Distance to the site's neighbours, change in volume per atom and maximum gap near the Fermi level of point defects in crystals that contain silver: calculated values

For 12 point defects in crystals that contain silver, the distance to the site's neighbours, change in volume per atom and maximum gap near the Fermi level were calculated with HSE06 using the unnamed plane-wave code, and the values are given below.

| crystal | crystal structure | defect | mean distance to neighbours (Å) | change in volume (%) | max. gap near the Fermi level (eV) |
|---|---|---|---|---|---|
| AlAg2BS4 | I-4 | In-doped, cell of 40 atoms | 2.431 | 4.144 | 3.0 |
| AlAgS2 | P3m1 | 25% Se | 2.489 | 4.044 | 2.2 |
| Ag3AsS4 | Pmn2_1 | Te-doped, cell of 32 atoms | 2.709 | 2.092 | 1.3 |
| AlAgO2 | Pna2_1 | Ga-doped, cell of 32 atoms | 1.838 | 0.838 | 2.3 |
| InAg2BSe4 | I-4 | Tl-doped, cell of 32 atoms | 2.675 | 0.534 | 1.3 |
| BaYAgTe3 | Cmcm | Bi-doped, cell of 36 atoms | 3.078 | -0.146 | 1.0 |
| In2Ag2Se3S | C2 | Cd-doped, cell of 32 atoms | 2.616 | -0.371 | 1.1 |
| Ag2HgSnSe2S2 | C2 | 25% Au | 2.770 | -0.371 | 1.2 |
| ScZrAgSe4 | Imma | Al-doped, cell of 28 atoms | 2.583 | -1.327 | 1.0 |
| Ag2HgSiSe2S2 | C2 | O-doped, cell of 32 atoms | 1.584 | -1.697 | 1.2 |
| InAgO2 | R-3m | Ga-doped, cell of 28 atoms | 2.027 | -2.896 | 1.7 |
| AgSbS | Pnma | N-doped, cell of 24 atoms | 2.155 | -3.708 | 0.4 |

- The smallest maximum gap near the Fermi level was calculated for N-doped AgSbS and the largest for In-doped AlAg2BS4, with values of 0.4 eV and 3.0 eV respectively.
- Crystals with a larger maximum gap near the Fermi level tend to have a larger change in volume per atom as well.
- This tendency is not followed by Ga-doped InAgO2 and Bi-doped BaYAgTe3. Although Ga-doped InAgO2 has the larger maximum gap near the Fermi level (1.7 eV, compared with 1.0 eV for Bi-doped BaYAgTe3), its change in volume per atom of -2.896 % is smaller than the -0.146 % of Bi-doped BaYAgTe3.
- The mean maximum gap near the Fermi level is 2.5 eV for the 3 crystals that contain aluminium and 1.1 eV for all others.